Crystals of space group R-3m, with calculated band gap, maximum zone-centre phonon frequency without LO shift and minimum optical phonon frequency

Listed below are 13 crystals of space group R-3m. For each, the band gap, maximum zone-centre phonon frequency without LO shift and minimum optical phonon frequency were calculated with PBEsol, using VASP.

```
crystal	band gap (eV)	max. phonon at Γ, no LO shift (cm⁻¹)	min. optical phonon at Γ (cm⁻¹)
Pb2TeSe	0.416	123	47.31
Ca2AsBr	1.299	235	67.46
MgCdS2	1.334	281	118.53
LiInCl4	2.009	332	-88.44
ZrTaSi2	0.000	371	144.33
AlAgSe2	0.882	372	50.36
TiNiSi4	0.000	419	157.92
BaPbF6	2.969	512	-56.34
ZrTiN2	0.000	552	178.63
ZrRuN2	0.420	601	131.14
Sc4InN5	0.376	639	100.44
Rb2CdSe2O6	3.787	790	51.00
K4BeP2	1.163	859	54.78
```

A higher minimum optical phonon frequency tends to go with a smaller band gap. The rule does not hold for every pair. Against the trend, the band gap of MgCdS2 is larger than that of Pb2TeSe, at 1.334 eV against 0.416 eV. This holds although the minimum optical phonon frequency of MgCdS2 is higher, at 118.53 cm⁻¹ against 47.31 cm⁻¹. Split the table by whether the crystals contain zirconium. The 3 that do have a mean band gap of 0.140 eV. The others average 1.423 eV. AlAgSe2 and Rb2CdSe2O6 agree closely in minimum optical phonon frequency, with 50.36 cm⁻¹ and 51.00 cm⁻¹. They differ clearly in band gap, with 0.882 eV and 3.787 eV.

Imaginary phonon frequencies are listed here as negative values. Where one occurs, the structure is not stable in this form.